In what follows, 10 crystals that contain oxygen are compared by their effective electron mass and band gap, all calculated with PBEsol in VASP.

\begin{tabular}{lrrr}
\hline
crystal & structure & electron mass (mₑ) & band gap (eV) \\
\hline
Sr3Bi2O8 & R-3m & 0.3 & 1.16 \\
Zn2Al2O5 & P6\_3/mmc & 0.3 & 2.05 \\
Zn3Be2O5 & Imm2 & 0.3 & 1.76 \\
SeO3 & R-3c & 0.4 & 0.75 \\
Sc2GaIn3Cu6O12 & P-31m & 0.5 & 0.68 \\
La2ZnSnO6 & P4/mmm & 0.7 & 0.95 \\
WSeO6 & P2\_1 & 0.8 & 0.60 \\
Li2H6SeSO10 & P1 & 0.9 & 4.06 \\
WSnO4 & Pnna & 1.7 & 0.86 \\
Zr3Hf3Si2O16 & F222 & 2.0 & 3.85 \\
\hline
\end{tabular}

Within this set, knowing the band gap gives no clear indication of the effective electron mass.